## Calculated minimum optical phonon frequency, maximum zone-centre phonon frequency without LO shift and mean nearest-neighbour distance for crystals of space group Cc

For each of 8 crystals of space group Cc, the following table gives the minimum optical phonon frequency, maximum zone-centre phonon frequency without LO shift and mean nearest-neighbour distance as calculated with PBEsol in VASP.

| crystal | min. optical phonon at Γ (cm⁻¹) | max. phonon at Γ, no LO shift (cm⁻¹) | mean nearest-neighbour distance (Å) |
|---|---|---|---|
| TiSiN2O | 139.33 | 954.13 | 1.7109 |
| HfSiN2O | 109.87 | 1000.13 | 1.7255 |
| ZrSiN2O | 119.33 | 1006.08 | 1.7313 |
| CdPdO3 | 49.04 | 683.73 | 1.9637 |
| SiGeAs2O | 61.45 | 815.35 | 1.9814 |
| Al2S3 | 72.10 | 497.65 | 2.2260 |
| AlGaS3 | 73.36 | 492.64 | 2.2340 |
| GaCuTeSe | 60.41 | 229.35 | 2.4425 |

Crystals with a higher maximum zone-centre phonon frequency without LO shift tend to have a smaller mean nearest-neighbour distance. An exception is ZrSiN2O: its maximum zone-centre phonon frequency without LO shift (1006.08 cm⁻¹) is higher than that of TiSiN2O (954.13 cm⁻¹), yet its mean nearest-neighbour distance, 1.7313 Å, is larger than that of TiSiN2O (1.7109 Å). Across the table, the mean nearest-neighbour distance ranges from 1.7109 Å for TiSiN2O to 2.4425 Å for GaCuTeSe. No uniform trend of the mean nearest-neighbour distance accompanies the steps down the group in TiSiN2O 1.7109 Å, ZrSiN2O 1.7313 Å, HfSiN2O 1.7255 Å.